**Calculated change in volume per atom and distance to the site's neighbours for point defects in crystals that contain bromine**

For 10 point defects in crystals that contain bromine, the change in volume per atom and distance to the site's neighbours were calculated with PBEsol using VASP. The results are collected in the following table.

```
crystal     crystal structure                      defect  change in volume (%)  mean distance to neighbours (Å)
K2SnBr6                P2_1/c                    4.17% Se                -0.009                            2.558
Cs2InAgBr6              Fm-3m                    8.33% Se                -0.194                            2.613
K6BrCl5                  C2/m                       20% S                 1.101                            3.206
Ag2IBr                    R3m   S-doped, cell of 28 atoms                -2.210                            2.387
Cu2SeBr                   R3m                    14.3% Cl                -1.001                            2.356
CsCdBr3      cubic perovskite                      25% Au                 0.835                            2.725
MgInBr3                  Pnma                    4.17% Te                 0.100                            2.871
CaBr2                    Pnnm  Se-doped, cell of 24 atoms                -0.671                            2.903
Cs6BrCl5                 Cmmm                      20% Se                 1.936                            3.679
AgBr                rock salt  Se-doped, cell of 32 atoms                 0.012                            2.629
```

The largest distance to the site's neighbours in the table belongs to Cs6BrCl5 with 20% Se (3.679 Å), whereas the smallest distance to the site's neighbours is found for Cu2SeBr with 14.3% Cl (2.356 Å). The data suggest that distance to the site's neighbours and change in volume per atom are linked, in the sense that a larger change in volume per atom is mostly found together with a larger distance to the site's neighbours. Against this tendency, Se-doped CaBr2 has a larger distance to the site's neighbours than Se-doped AgBr (2.903 Å and 2.629 Å) but a smaller change in volume per atom (-0.671 % and 0.012 %).